### A comparison of mean nearest-neighbour distance, density and formation energy in crystals that contain selenium

For this report, 11 crystals that contain selenium were studied. Their mean nearest-neighbour distance, density and formation energy, as calculated with PBEsol in VASP, are shown in the table.

```
crystal      structure  mean nearest-neighbour distance (Å)  density (g/cm³)  formation energy (eV/atom)
K8TeSe3          Pm-3m                                3.335            2.426                       -1.06
Bi4TeSe          P-3m1                                3.049            9.109                       -0.12
Ca4PdSe6          R-3c                                2.696            4.701                       -1.46
Cd4Hg2Se3S3       P3m1                                2.569            6.124                       -0.45
Ta3NbSe16I2       F222                                2.523            6.295                       -0.58
NiSe         rock salt                                2.451            7.761                       -0.18
CdCu2SiSe4      Pmn2_1                                2.366            5.504                       -0.36
ZnBeTeSe         I-4m2                                2.362            5.246                       -0.50
KInSeO            Pmm2                                2.356            4.044                       -1.07
Zn4SeS3           Amm2                                2.334            4.532                       -0.77
ScInSeO2          P2/m                                2.169            5.392                       -1.75
```

Among these crystals, the formation energy is highest for Bi4TeSe (-0.12 eV/atom) and lowest for ScInSeO2 (-1.75 eV/atom). When the crystals are compared, those with a higher formation energy usually also show a higher density, though there may be exceptions. K8TeSe3 and ScInSeO2 go against this tendency. K8TeSe3 has the higher formation energy of the two (-1.06 eV/atom against -1.75 eV/atom), but its density (2.426 g/cm³) is lower than that of ScInSeO2 (5.392 g/cm³). Another case that does not fit is the comparison of CdCu2SiSe4 with Ta3NbSe16I2. Here CdCu2SiSe4 reaches a higher formation energy of -0.36 eV/atom, compared with -0.58 eV/atom for Ta3NbSe16I2, and yet its density of 5.504 g/cm³ is lower than the 6.295 g/cm³ of Ta3NbSe16I2.